This table gathers calculated volume per atom and density for 7 crystals of space group P31m. The calculations were done in UPET 0.3.1 with PET-OMAD-S. We list the mean atomic mass for reference. It is worked out from the formula, not from the calculations.

| crystal | volume per atom (Å³) | density (g/cm³) | mean atomic mass (u) |
|---|---|---|---|
| CdHg5Te6 | 34.554 | 7.533 | 157 |
| In6Sb5N | 30.328 | 5.985 | 109 |
| Be5CdTe6 | 23.820 | 5.362 | 77 |
| Hf3TiSi2C6 | 13.008 | 7.569 | 59 |
| AlIn5N6 | 14.542 | 6.519 | 57 |
| MgZn5O6 | 11.827 | 5.232 | 37 |
| Y2Sc3Al3InN9 | 11.010 | 5.316 | 35 |

Crystals with a larger volume per atom mostly have a higher mean atomic mass as well. Not every pair fits. AlIn5N6 has a volume per atom of 14.542 Å³ and Hf3TiSi2C6 one of 13.008 Å³, so the volume per atom of AlIn5N6 is larger, but the mean atomic mass of AlIn5N6 is lower: 57 u, compared with 59 u for Hf3TiSi2C6.